**The volume per atom and density of crystals that contain nitrogen**

The calculations cover 9 crystals that contain nitrogen. They were run with PET-OMAD-S+D3(BJ) in UPET. The table collects the resulting volume per atom and density. Mean atomic mass needs no calculation of the crystal. The formula fixes it.

```
crystal      structure  volume per atom (Å³)  density (g/cm³)  mean atomic mass (u)
AlB7N8            Fmm2                   9.2            2.431                    13
Sc2AlGaB2N6         Cm                   9.8            4.113                    24
ScAl2GaN4          R3m                   9.1            5.130                    28
Al2InN3             Cm                  11.8            4.964                    35
Ga3AlN4            R3m                  11.0            5.531                    37
Sc2InN3          P-3m1                  11.3            6.022                    41
ScAl3In4N8          Pm                  13.1            5.519                    44
YGaN2           Pmc2_1                  13.9            5.561                    47
Ga3InN4         Pmc2_1                  12.1            6.520                    48
```

The density is highest for Ga3InN4 (6.520 g/cm³). It is lowest for AlB7N8 (2.431 g/cm³). A higher mean atomic mass usually means a higher density in this table. The link is a tendency, not an exact one. Compare Al2InN3 with ScAl2GaN4. The mean atomic mass of Al2InN3 is higher, 35 u against 28 u. But the density of Al2InN3 is lower, 4.964 g/cm³ against 5.130 g/cm³. Why is Al2InN3 less dense than ScAl2GaN4? Not because its atoms are lighter, since they are not. The cause is space: 11.8 Å³ per atom in Al2InN3, 9.1 Å³ in ScAl2GaN4. Density divides mean atomic mass by volume per atom. The larger volume wins. The 6 crystals that contain aluminium have a mean density of 4.615 g/cm³. The others have a mean of 6.034 g/cm³.